### Band gaps of crystals of space group P-42_1m

The table below lists the band gaps of 7 crystals of space group P-42_1m, calculated with PBEsol in GPAW. Atomic positions and cells were taken from a prior relaxation with PBE. The mean atomic mass in the table is not a calculated result but follows directly from the chemical formula.

\begin{tabular}{lrr}
\hline
crystal & band gap (eV) & mean atomic mass (u) \\
\hline
TlBiF4 & 3.595 & 81.56 \\
MnCu2SnSe2S2 & 0.000 & 65.35 \\
HfGeO4 & 2.201 & 52.52 \\
GeSnO4 & 0.596 & 42.56 \\
ZrGeO4 & 2.245 & 37.98 \\
SnSiO4 & 1.700 & 35.13 \\
TiGeO4 & 1.410 & 30.75 \\
\hline
\end{tabular}

At 3.595 eV, the band gap of TlBiF4 is the largest listed, whereas that of MnCu2SnSe2S2, at 0.000 eV, is the smallest. Whatever the band gap, the mean atomic mass varies without any evident dependence on it in this set. A mean band gap of 0.765 eV is found for the 3 crystals that contain tin, compared with 2.363 eV for all other entries.

Calculated band gaps from PBEsol usually come out smaller than the measured values.